Crystals of space group P4/nmm: density, band gap and lattice parameter a

For each of 9 crystals of space group P4/nmm, the table gives density, band gap and lattice parameter a. The values come from calculations with r2SCAN+D3(BJ), carried out in GPAW 26.7.0.

| crystal | density (g/cm³) | band gap (eV) | a (Å) |
|---|---|---|---|
| ZrSiTe | 6.2 | 0.0 | 3.662 |
| SnO | 6.5 | 0.0 | 3.788 |
| ZnSn2O3 | 5.8 | 0.0 | 3.852 |
| BaCuSF | 5.6 | 1.9 | 4.075 |
| BaCuSeF | 6.2 | 1.7 | 4.203 |
| BaCuTeF | 6.4 | 1.2 | 4.401 |
| CsLiS | 3.7 | 2.9 | 4.448 |
| RbLiSe | 3.7 | 3.1 | 4.570 |
| CsKS | 3.2 | 3.0 | 5.064 |

Crystals with a larger band gap tend to have a lower density. An exception is BaCuTeF: its band gap is larger than that of ZnSn2O3 (1.2 eV against 0.0 eV), but its density is higher (6.4 g/cm³ against 5.8 g/cm³).